### Computed values of estimated Vickers hardness, effective electron mass, longitudinal speed of sound and transverse speed of sound across crystals that contain phosphorus

This section reports calculated estimated Vickers hardness, effective electron mass, longitudinal speed of sound and transverse speed of sound for 9 crystals that contain phosphorus. All values were obtained with LAK as implemented in VASP.

```
crystal,structure,estimated Vickers hardness (GPa),electron mass (mₑ),longitudinal speed of sound (km/s),transverse speed of sound (km/s)
InP,zinc blende,5.5,0.096,5.062,2.831
Al4As3P,P-43m,7.6,0.328,6.618,3.900
Al2InAsP2,P3m1,6.9,0.373,6.176,3.565
InP,wurtzite,4.4,0.100,4.811,2.527
Al4As3P,Pmm2,7.6,0.330,6.599,3.889
GaP,wurtzite,10.4,0.210,6.878,4.150
GaAlP2,P-4m2,9.0,0.557,7.307,4.341
GaP,zinc blende,8.4,0.324,6.231,3.750
Al4AsP3,P-43m,8.2,0.322,7.692,4.499
```

The highest longitudinal speed of sound in the table belongs to Al4AsP3 (7.692 km/s), the lowest to InP (wurtzite) (4.811 km/s). For this set, the longitudinal speed of sound and the transverse speed of sound rank the crystals identically. For the 3 crystals that contain indium, the longitudinal speed of sound averages 5.350 km/s. The corresponding figure for the other crystals is 6.888 km/s.